# Substitution energy and maximum gap near the Fermi level of germanium-doped crystals

The table lists the substitution energy and maximum gap near the Fermi level of 8 germanium-doped crystals, all calculated with PBE in ABINIT 10.8.3.

| crystal | crystal structure | defect | substitution energy (eV) | max. gap near the Fermi level (eV) |
|---|---|---|---|---|
| Si3N4 | P6_3/m | Ge-doped, cell of 28 atoms | 2.50 | 4.002 |
| AlBN2 | P3m1 | Ge-doped, cell of 36 atoms | 5.07 | 3.276 |
| AlGaO3 | R32 | Ge-doped, cell of 40 atoms | 5.73 | 2.888 |
| AlGa4B3N8 | Pmm2 | Ge-doped, cell of 32 atoms | 2.57 | 2.567 |
| YAl4GaN6 | Cm | Ge-doped, cell of 24 atoms | 3.97 | 1.948 |
| GaAlP2 | R3m | Ge-doped, cell of 28 atoms | 2.11 | 1.562 |
| GaP | zinc blende | Ge-doped, cell of 32 atoms | 1.66 | 1.037 |
| Ga6AsN5 | P31m | Ge-doped, cell of 36 atoms | 1.77 | 0.645 |

The highest substitution energy belongs to Ge-doped AlGaO3, at 5.73 eV, and the lowest substitution energy to Ge-doped GaP, at 1.66 eV. On the whole, the crystals with a higher substitution energy are also the ones with a larger maximum gap near the Fermi level. Take Ge-doped AlGaO3 and Ge-doped Si3N4: the substitution energy is higher for Ge-doped AlGaO3 (5.73 eV against 2.50 eV), but the maximum gap near the Fermi level is smaller (2.888 eV against 4.002 eV).

All defects here are neutral. Their energies are for atoms exchanged with the pure elements.